Surface energy and density of states near the Fermi level for films with (0001) faces that contain germanium

Listed: 6 films with (0001) faces that contain germanium, with their surface energy and density of states near the Fermi level from PBEsol calculations in Quantum ESPRESSO 7.5.

| crystal | crystal structure | film | surface energy (J/m²) | DOS within 0.2 eV of the Fermi level (states/eV per atom) |
|---|---|---|---|---|
| Ge(0001) | hcp | 10.0 Å | 0.493 | 0.48 |
| TaSiGe(0001) | P3_212 | 4.4 Å | 2.064 | 0.57 |
| TaGe2(0001) | P6_222 | 13.5 Å | 2.006 | 0.63 |
| LiFe6Ge4(0001) | R-3m | 6.4 Å | 1.761 | 0.74 |
| Al2Ni9Ge(0001) | P-3m1 | 6.1 Å | 2.257 | 1.12 |
| Mn3Ge(0001) | P6_3/mmc | 8.2 Å | 2.200 | 1.48 |

The surface energy tends to be higher where the density of states near the Fermi level is higher. Counterexample: LiFe6Ge4(0001) and TaSiGe(0001). Density of states near the Fermi level: 0.74 states/eV per atom and 0.57 states/eV per atom. Surface energy: 1.761 J/m² and 2.064 J/m². So LiFe6Ge4(0001) has the higher density of states near the Fermi level and yet the lower surface energy. Range of the surface energy: from 0.493 J/m² for Ge(0001) to 2.257 J/m² for Al2Ni9Ge(0001).